We calculated the gap between filled and empty levels and maximum atomic spin moment for 8 point defects in crystals that contain titanium and collected the results in the table below. The method was WC, and the program was GPAW. All structures had been relaxed with PBEsol before we ran the calculations described here.

| crystal | crystal structure | defect | gap between filled and empty levels (eV) | max. spin moment of an atom (μB) |
|---|---|---|---|---|
| TiSiC2 | P3m1 | P-doped, cell of 36 atoms | 0.000 | 0.1 |
| Mg2TiO4 | Imma | Mg-on-Ti antisite, cell of 28 atoms | 0.000 | 0.2 |
| ZrTiO4 | Pmc2_1 | Cl-doped, cell of 24 atoms | 0.130 | 0.3 |
| Ti3SiO8 | P-4m2 | As-doped, cell of 24 atoms | 0.325 | 0.3 |
| MgTiO3 | – | Cl-doped, sheet, cell of 30 atoms | 0.431 | 0.3 |
| ZrHfTiGeO8 | I-4 | Li interstitial, cell of 25 atoms | 0.000 | 0.3 |
| TiO2 | P2_1/c | Ti vacancy, cell of 23 atoms | 0.000 | 0.5 |
| Hf2TiVO8 | Cm | 6.25% N | 0.032 | 0.7 |

We looked for a trend between the maximum atomic spin moment and the gap between filled and empty levels and did not find one in this table.